**Calculated bulk modulus, transverse speed of sound and formation energy of crystals that contain scandium**

We calculated the bulk modulus, transverse speed of sound and formation energy of 16 crystals that contain scandium with PBEsol. The runs were done in the unnamed plane-wave code. The table shows the results.

| crystal | structure | bulk modulus (GPa) | transverse speed of sound (km/s) | formation energy (eV/atom) |
|---|---|---|---|---|
| ScInN2 | P4/nmm | 194.3 | 4.31 | −0.92 |
| ScTaPb2O6 | P2_1/c | 168.7 | 2.71 | −2.43 |
| YScV2O8 | I-4 | 161.9 | 3.48 | −2.99 |
| Sc2GaIn2N5 | R3m | 199.8 | 3.96 | −0.76 |
| YSc2BN4 | I4/mmm | 168.6 | 4.59 | −1.07 |
| Sc3Al3Ga2Pt | P-62m | 109.8 | 3.67 | −0.88 |
| ScInW2O8 | P-3m1 | 37.1 | 1.85 | −2.31 |
| Sc3AlO | Pm-3m | 110.4 | 4.44 | −1.54 |
| Sr2ScNbO6 | P4/mmm | 161.6 | 4.17 | −3.15 |
| Sc3Al3GaIn4BN12 | P3 | 165.0 | 3.64 | −0.81 |
| Y3Sc2InN6 | P3m1 | 183.2 | 4.45 | −1.54 |
| Sc5GaN6 | C2/m | 212.8 | 5.47 | −1.72 |
| ScGaIn2O6 | P-6m2 | 174.6 | 3.34 | −2.17 |
| Na3Y2ScO6 | C2/m | 94.4 | 3.81 | −2.86 |
| Sc3GaP4 | Cm | 68.8 | 1.66 | −0.74 |
| ScGaO3 | P6_3cm | 190.7 | 4.17 | −2.79 |

Knowing the bulk modulus does not help to predict the formation energy in this set. ScTaPb2O6 and YSc2BN4 have nearly the same bulk modulus, 168.7 GPa and 168.6 GPa. Their formation energy differs clearly: −2.43 eV/atom against −1.07 eV/atom.

The formation energy ranges from −3.15 eV/atom for Sr2ScNbO6 to −0.74 eV/atom for Sc3GaP4. The 8 crystals that contain oxygen have a mean formation energy of −2.53 eV/atom. The others have a mean of −1.05 eV/atom.